## Effective hole mass and band gap in a set of crystals that contain tellurium

This section reports calculated values of the effective hole mass and band gap for 10 crystals that contain tellurium. All calculations were carried out in VASP 6.6.1 at the r2SCAN level.

```
crystal                hole mass (mₑ)  band gap (eV)
Bi2TeO6 (Cmce)                  2.634          2.004
TiRuTe (half-Heusler)           0.563          1.025
Mg5Te4S (R3m)                   0.542          2.467
LaCuTeS (P2_1/c)                0.400          0.686
Ge4SnTe2S3 (R3m)                0.368          0.483
Zn5Hg2Te6Se (Imm2)              0.365          0.802
AlCd2AgTe4 (I-42m)              0.328          1.380
Zn4TeSe3 (P3m1)                 0.312          1.039
Cd6TeSe3S2 (Pm)                 0.304          0.809
Zn5TeSe4 (I-4m2)                0.296          1.577
```

For the crystals considered here, the band gap and the effective hole mass vary largely independently of each other. Among the entries, Mg5Te4S has the largest band gap, at 2.467 eV, and Ge4SnTe2S3 has the smallest band gap, at 0.483 eV.